# Minimum direct gaps for crystals that contain phosphorus, as calculated

Calculations with PBEsol in Quantum ESPRESSO give the minimum direct gaps for the 10 crystals that contain phosphorus in the table below. We include the mean atomic mass for reference. It comes from the chemical formula, not from the calculations.

```
crystal              minimum direct gap (eV)  mean atomic mass (u)
Al2In2SbP3 (Cmm2)                       0.36                    62
AlIn5As2P4 (P3m1)                       0.42                    73
Al5In3Sb4As2P2 (Cm)                     0.44                    74
GaIn2P3 (Cm)                            0.74                    65
Ga8As5P3 (R3m)                          0.76                    64
Ga8As5P3 (P2)                           0.91                    64
Ga4AsP3 (R3m)                           1.21                    56
AlB2AsP2 (P3m1)                         1.41                    31
Rb2AgPO4 (P2_1/m)                       2.19                    47
SrLi2MgAsPO8 (P3)                       4.47                    26
```

If we compare two crystals, the one with the higher mean atomic mass will in most cases have the smaller minimum direct gap. GaIn2P3 and Al2In2SbP3 go against the tendency. Although the mean atomic mass of GaIn2P3 is higher (65 u versus 62 u), its minimum direct gap is larger than that of Al2In2SbP3 (0.74 eV versus 0.36 eV). The minimum direct gap ranges from 0.36 eV for Al2In2SbP3 up to 4.47 eV for SrLi2MgAsPO8.